Using UPET at the PET-MAD-S 1.6 level, the volume per atom and lattice parameter b were worked out for 6 crystals of space group P2/m that contain bismuth, as the table shows. The average atomic mass came from the formula alone, not from the calculations.

| crystal | mean atomic mass (u) | volume per atom (Å³) | b (Å) |
|---|---|---|---|
| SrCaCd4Bi4 | 141.3 | 31.917 | 4.824 |
| BaCaGa2Bi2 | 122.5 | 31.415 | 4.417 |
| GeBiTe2 | 134.2 | 30.746 | 4.446 |
| CuAu3Bi4 | 186.3 | 24.681 | 4.522 |
| Na2LiBi3S6 | 72.7 | 22.360 | 4.035 |
| CoBiTe | 131.8 | 22.293 | 3.837 |

- The lattice parameter b ranged from 3.837 Å for CoBiTe to 4.824 Å for SrCaCd4Bi4.
- The mean atomic mass and the lattice parameter b tended to go up together in this table.
- The tendency did not hold for CuAu3Bi4 and SrCaCd4Bi4. Although CuAu3Bi4 had the higher mean atomic mass, 186.3 u against 141.3 u, its lattice parameter b was smaller (4.522 Å against 4.824 Å).